Calculated lattice parameter a and density for crystals of the CsCl type

For 11 crystals of the CsCl type, RPBE+D4 calculations in VASP 6.6.1 yield the lattice parameter a and density shown in the table. We take the mean atomic mass from the formula. It is not a calculation result.

```
crystal  mean atomic mass (u)  a (Å)  density (g/cm³)
AlFe                     41.4  2.840              6.0
AlNi                     42.8  2.851              6.1
TiCo                     53.4  2.966              6.8
WS                      108.0  2.970             13.7
AlRu                     64.0  2.970              8.1
GaF                      44.4  3.260              4.3
PbS                     119.6  3.601              8.5
PbSe                    143.1  3.720              9.2
SnTe                    123.2  3.777              7.6
PbTe                    167.4  4.019              8.6
CsI                     129.9  4.693              4.2
```

In general, where the lattice parameter a is larger, the mean atomic mass is higher too. The trend fails for GaF against WS: GaF leads in lattice parameter a (3.260 Å against 2.970 Å), but its mean atomic mass is lower (44.4 u against 108.0 u). Crystals that contain aluminium, 3 in all, average 2.887 Å in lattice parameter a, against 3.626 Å for the remainder. The lattice parameter a increases step by step along PbS 3.601 Å, PbSe 3.720 Å, PbTe 4.019 Å, where only one element moves down its group.